## Calculated volume per atom and density of crystals that contain selenium

Table 1 gives calculated values of volume per atom and density for 16 crystals that contain selenium. The calculations used PET-MAD-S 1.6 and were run in UPET 0.3.1.

| crystal | structure | volume per atom (Å³) | density (g/cm³) |
|---|---|---|---|
| Pb2TeSe | P4/mmm | 32.5 | 7.93 |
| Pb5Se2S3 | Immm | 27.9 | 7.68 |
| NiCuTeSe | R3m | 17.9 | 7.64 |
| CuPb4Se4S4 | R3m | 26.6 | 6.43 |
| HfSnSe4 | Cmmm | 26.5 | 6.41 |
| CdHgSeS | Pmm2 | 27.5 | 6.40 |
| GeSn4Te4Se | I4mm | 30.7 | 6.15 |
| AlCuMo2Se8 | P2 | 20.6 | 6.14 |
| Zn3HgSe4 | Cm | 24.4 | 6.06 |
| Zn2Cd4Te5Se | Pmm2 | 31.8 | 5.64 |
| Cd4TeSe3 | Cm | 30.4 | 5.56 |
| In2CuAgSe2S2 | P-4 | 24.5 | 5.29 |
| KTaCu2Se4 | Ama2 | 26.2 | 5.25 |
| SnSe2 | Fdd2 | 31.6 | 4.85 |
| BeCd2SeS2 | Imm2 | 22.1 | 4.71 |
| ZnAlAsSe | R3m | 22.8 | 4.48 |

At 7.93 g/cm³, the density of Pb2TeSe is the highest in the set. At 4.48 g/cm³, that of ZnAlAsSe is the lowest. Within this table, the volume per atom and the density show no evident correlation. The density of a crystal follows from two quantities. These are the mean atomic mass and the volume per atom. Their ratio, in u per Å³, times 1.6605 gives the density in g/cm³. Crystals that contain lead number 3 in this table. Their mean density is 7.35 g/cm³, compared with 5.74 g/cm³ for the others.